For this sheet I ran PBEsol calculations in GPAW 26.7.0 on 16 crystals of space group Cmcm. The table gives the resulting densities of states near the Fermi level. The column of mean atomic mass needs no calculation, since the formula determines it.

```
crystal,DOS within 0.2 eV of the Fermi level (states/eV per atom),mean atomic mass (u)
Pd,1.646,106
AlNiRu,0.913,62
NbCu,0.789,78
TiV2C,0.731,40
ZrNi,0.688,75
TiNi,0.676,53
Rh3Te2,0.645,113
HfNi,0.639,119
HfAl,0.586,103
Nb3GeN,0.491,73
HfPt,0.462,187
BaPb,0.430,172
WS3,0.345,70
CaSb2,0.333,95
MgZrH3,0.267,24
Li2Ga,0.244,28
```

- No clear tendency links the mean atomic mass to the density of states near the Fermi level among these crystals.
- The density of states near the Fermi level is highest for Pd, with 1.646 states/eV per atom, and lowest for Li2Ga, with 0.244 states/eV per atom.
- Down the group, the density of states near the Fermi level goes up at some steps and down at others: TiNi 0.676 states/eV per atom, ZrNi 0.688 states/eV per atom, HfNi 0.639 states/eV per atom.